## Calculated minimum direct gaps of crystals of three elements

Calculations with r2SCAN0 in VASP yield the minimum direct gaps of 15 crystals of three elements, which the table collects. The geometries come from an earlier relaxation with PBEsol. Only the mean atomic mass comes from the formula. It is not an outcome of the calculations.

```
crystal          structure  minimum direct gap (eV)  mean atomic mass (u)
GaIn2As3              P3m1                    1.167                 87.35
Cs2SnI6              Fm-3m                    1.592                127.33
Cd2TeS                P3m1                    1.870                 96.12
ScPtSb        half-Heusler                    2.269                120.60
ZnCdTe2              P-4m2                    2.798                108.25
MgCd2Se3              P3m1                    3.014                 81.01
Al3InP4               Amm2                    3.033                 39.96
InAgO2            P6_3/mmc                    3.649                 63.67
Cs2SiSe4              C2/m                    3.803                 87.11
Al2AsP                 R3m                    3.915                 39.96
BaTiO3    cubic perovskite                    4.273                 46.64
Mg5SeS4                R3m                    4.859                 32.87
CaTiO3                Pnma                    4.961                 27.19
SrZrO3    cubic perovskite                    6.452                 45.37
TiSnO4               F-43m                    6.881                 38.43
```

The mean atomic mass and the minimum direct gap mostly move in opposite directions: crystals with a higher mean atomic mass usually show a smaller minimum direct gap. ScPtSb and GaIn2As3 go against this tendency: ScPtSb has the higher mean atomic mass of the two (120.60 u against 87.35 u), yet its minimum direct gap, 2.269 eV, is larger than that of GaIn2As3, 1.167 eV. The comparison of BaTiO3 with Al3InP4 gives one more exception. The mean atomic mass is higher for BaTiO3 (46.64 u) than for Al3InP4 (39.96 u), whereas BaTiO3's minimum direct gap of 4.273 eV is larger than the 3.033 eV found for Al3InP4.